## Data on crystals of three elements: band gap and effective hole mass

Calculations with mBJ in VASP 6.6.1 gave the band gap and effective hole mass listed here for 14 crystals of three elements. All calculations use crystal structures relaxed previously with r2SCAN. No calculation is needed for the mean atomic mass, which follows from the formula.

| crystal | band gap (eV) | mean atomic mass (u) | hole mass (mₑ) |
|---|---|---|---|
| MnSO4 (Cmcm) | 4.03 | 25 | 1.7 |
| Ga5BN6 (R3) | 3.43 | 37 | 0.6 |
| Sn2Pb3O7 (Cmcm) | 2.99 | 81 | 2.6 |
| In3TlS4 (I-42m) | 0.69 | 85 | 0.5 |
| MgTiO3 (C2/m) | 4.40 | 24 | 3.2 |
| NbBiO4 (Cmmm) | 1.98 | 61 | 0.4 |
| Li7VO6 (R3) | 2.88 | 14 | 1.4 |
| Sc3AlN4 (P2_1/m) | 1.25 | 27 | 0.5 |
| YAlO3 (R-3c) | 6.10 | 33 | 1.1 |
| Sc2AlN3 (Immm) | 1.46 | 26 | 0.4 |
| Y2Ge2O7 (C2/c) | 6.24 | 40 | 3.1 |
| InTl3S4 (I422) | 0.65 | 107 | 0.7 |
| Zn2BeS3 (R3m) | 4.29 | 39 | 0.7 |
| Al6As5P (Pm) | 2.09 | 47 | 0.3 |

The largest effective hole mass in the table belongs to MgTiO3, at 3.2 mₑ, and the smallest to Al6As5P, at 0.3 mₑ. A larger effective hole mass is, as a rule, accompanied by a larger band gap. InTl3S4 departs from this pattern relative to Al6As5P. Its effective hole mass is larger, 0.7 mₑ against 0.3 mₑ, while its band gap is smaller, 0.65 eV against 2.09 eV. The mean effective hole mass is 1.9 mₑ for the 7 crystals that contain oxygen and 0.5 mₑ for the others.